Crystals of space group I4_1md that contain oxygen: lattice parameter a and band gap

This table gathers the lattice parameter a and band gap of 8 crystals of space group I4_1md that contain oxygen, all computed at the r2SCAN level with GPAW.

| crystal | a (Å) | band gap (eV) |
|---|---|---|
| HfWO4 | 6.836 | 0.00 |
| ScTaO4 | 6.729 | 3.72 |
| NbRhO4 | 6.702 | 1.24 |
| TaRhO4 | 6.690 | 1.30 |
| TaVO4 | 6.622 | 0.46 |
| IrWO4 | 6.484 | 0.00 |
| TaAlO4 | 6.476 | 3.22 |
| TiSiO4 | 6.197 | 2.08 |

Within this set, lattice parameter a and band gap vary without an evident link. The spread in lattice parameter a is bounded by TiSiO4, at 6.197 Å, and HfWO4, at 6.836 Å. Although their lattice parameters a are almost equal (6.484 Å for IrWO4, 6.476 Å for TaAlO4), the two differ markedly in band gap, at 0.00 eV and 3.22 eV.